**A table of films that contain oxygen with their electron affinity, ionisation energy and minimum direct gap**

The following table collects the electron affinity, ionisation energy and minimum direct gap for 10 films that contain oxygen. Every entry comes from a calculation with WC in GPAW 26.7.0. A relaxation with r2SCAN provided the crystal structures for these calculations.

```
crystal,crystal structure,film,electron affinity (eV),ionisation energy (eV),minimum direct gap (eV)
CaWO4(101),I4_1/a,4.7 Å,2.45,7.246,4.872
Sr2TiSnO6(100),I4/m,11.2 Å,3.67,6.340,2.675
HfO2(010),Pca2_1,15.0 Å,3.41,7.086,3.731
TiO2(10-11),P3_121,3.9 Å,4.77,7.477,2.709
RbO(100),Immm,4.2 Å,0.89,1.909,1.017
SiO2(0001),P3_221,9.1 Å,4.17,8.139,4.031
SiGeO4(100),Cmmm,12.3 Å,5.23,8.007,2.779
GeO2(0001),P3_221,9.5 Å,4.57,8.215,3.724
ZnO(10-10),wurtzite,11.4 Å,4.90,5.762,0.861
MgGeO3(001),Pnma,7.4 Å,4.81,6.681,1.869
```

The highest ionisation energy in the table belongs to GeO2(0001) (8.215 eV). The lowest belongs to RbO(100) (1.909 eV). Comparing the columns, crystals with a larger minimum direct gap mostly have a higher ionisation energy as well. An exception appears with CaWO4(101) and GeO2(0001). Although CaWO4(101) has the larger minimum direct gap (4.872 eV against 3.724 eV), its ionisation energy of 7.246 eV is lower than the 8.215 eV of GeO2(0001).